Values of density and mean nearest-neighbour distance in crystals of space group P2_1/m

This table covers 16 crystals of space group P2_1/m. Their density and mean nearest-neighbour distance were obtained from calculations with r2SCAN+D3(BJ) in VASP 6.6.1. The mean atomic mass is given by the composition alone and requires no calculation of the crystal.

| crystal | density (g/cm³) | mean nearest-neighbour distance (Å) | mean atomic mass (u) |
|---|---|---|---|
| ZrTe3 | 6.7 | 2.90 | 118.51 |
| TiTe3 | 6.6 | 2.81 | 107.67 |
| MoTe2 | 7.6 | 2.73 | 117.05 |
| HfTeSe | 7.5 | 2.73 | 128.35 |
| HfTeS | 6.8 | 2.64 | 112.72 |
| HfS2 | 6.8 | 2.55 | 80.87 |
| ZrSe3 | 5.7 | 2.54 | 82.03 |
| MoSe2 | 6.7 | 2.53 | 84.63 |
| Pt2Se3S | 8.9 | 2.47 | 109.86 |
| GeSeS | 4.8 | 2.44 | 61.22 |
| Hg2SeS | 8.2 | 2.41 | 128.05 |
| MoS2 | 4.9 | 2.40 | 53.36 |
| SnPbO2 | 7.9 | 2.20 | 89.48 |
| InB3P2N2 | 3.6 | 1.72 | 29.65 |
| AlB3P2N2 | 2.3 | 1.71 | 18.67 |
| SnH9C3I | 2.6 | 1.29 | 20.77 |

The density is highest for Pt2Se3S, with 8.9 g/cm³, and lowest for AlB3P2N2, with 2.3 g/cm³. The density and the mean atomic mass tend to rise together in this table.

Take SnPbO2 and ZrTe3. The density of SnPbO2 is higher, 7.9 g/cm³ against 6.7 g/cm³, but its mean atomic mass, 89.48 u, is lower than that of ZrTe3, 118.51 u. Heavier atoms would by themselves raise the density of ZrTe3 relative to SnPbO2. They occupy more room, however (29.3 Å³ against 18.7 Å³ per atom), and this makes ZrTe3 the less dense crystal. Replacing one element by the heavier members of its group raises the density at every step: MoS2 4.9 g/cm³, MoSe2 6.7 g/cm³, MoTe2 7.6 g/cm³.